### Calculated electron affinity and band gap for films with (11-20) faces

Calculated values of the electron affinity and band gap for 12 films with (11-20) faces are collected in the table. The calculations used HSE06 in the unnamed code. Structures were not relaxed with the method used here but earlier, with PBEsol.

```
crystal             crystal structure                     film  electron affinity (eV)  band gap (eV)
HfSiC2(11-20)                       –  10 Å, Hf at the surface                    2.54            1.5
NaAuSe(11-20)                P6_3/mmc                    8.8 Å                    2.85            3.0
Si2Ge(11-20)                     P3m1          7.8 Å, H-capped                    3.21            1.8
MgZn4Se4S(11-20)                  R3m                    6.0 Å                    3.24            3.1
MgZn2P2(11-20)                      –   8 Å, Zn at the surface                    3.32            1.7
CdHgTeS(11-20)                    R3m                    4.4 Å                    3.55            2.4
SrCdSnH2(11-20)                  P3m1                    9.5 Å                    3.58            0.9
GaSb(11-20)                  wurtzite                   10.8 Å                    3.67            1.4
ZnHgTeSe(11-20)                   R3m                    8.6 Å                    4.05            1.7
Al2GaSb3(11-20)                  P3m1                   10.9 Å                    4.13            1.0
Al2SbP(11-20)                     R3m                   18.5 Å                    4.22            0.9
Hg5Si2Ge3S5(11-20)                  –   9 Å, Si at the surface                    4.55            0.9
```

In most cases, a crystal with a larger electron affinity has a smaller band gap. CdHgTeS(11-20) goes against this tendency. Its electron affinity is larger than that of HfSiC2(11-20) (3.55 eV against 2.54 eV), yet its band gap, 2.4 eV, is larger than the 1.5 eV of HfSiC2(11-20). Although Si2Ge(11-20) and MgZn4Se4S(11-20) match closely in electron affinity, at 3.21 eV and 3.24 eV, their band gap is clearly different, 1.8 eV against 3.1 eV.